This entry records calculated defect formation energy, outward shift of the neighbours and density of states near the Fermi level for 11 point defects in crystals that contain silver. All values were obtained with r2SCAN as implemented in VASP 6.6.1.

```
crystal	crystal structure	defect	defect formation energy (eV)	mean outward shift of neighbours (Å)	DOS within 0.4 eV of the Fermi level (states/eV per atom)
LiInAg2	Heusler	In vacancy, cell of 31 atoms	1.520	-0.23	0.3
AgO	P4_2/mmc	O vacancy, cell of 31 atoms	0.590	-0.22	0.4
Ag2AuSn	P4/mmm	Sn vacancy, cell of 31 atoms	0.576	-0.07	0.3
MgZnAg6	P4/mmm	Ag vacancy (next to 8 Ag and 4 Zn), cell of 31 atoms	0.640	-0.06	0.3
Li3Ag	Fm-3m	Ag-on-Li antisite (next to 8 Li), cell of 32 atoms	0.298	-0.05	0.3
Li2AgSn	Heusler	Ag-on-Sn antisite, cell of 32 atoms	0.377	-0.04	0.3
Ag12Sn3Sb	Pmm2	Ag vacancy (site 5 of 8), cell of 31 atoms	0.329	-0.04	0.3
InAg3	P-3m1	Ag vacancy (next to 12 Ag), cell of 35 atoms	1.001	-0.03	0.3
SrAg2Ge2	I4/mmm	Ag-on-Sr antisite, cell of 25 atoms	3.737	-0.01	0.3
Ni7Ag	Fm-3m	Ni vacancy (next to 2 Ag and 10 Ni), cell of 31 atoms	1.147	-0.01	1.2
MgCdAg2	Heusler	Cd-on-Ag antisite, cell of 32 atoms	0.176	0.05	0.3
```

The largest outward shift of the neighbours in the table belongs to the Cd-on-Ag antisite in MgCdAg2, at 0.05 Å. The smallest belongs to the In vacancy in LiInAg2, at -0.23 Å. The outward shift of the neighbours and the defect formation energy do not appear to be related in any clear way here. The energies listed are those of neutral defects, referenced to atoms exchanged with the pure elements.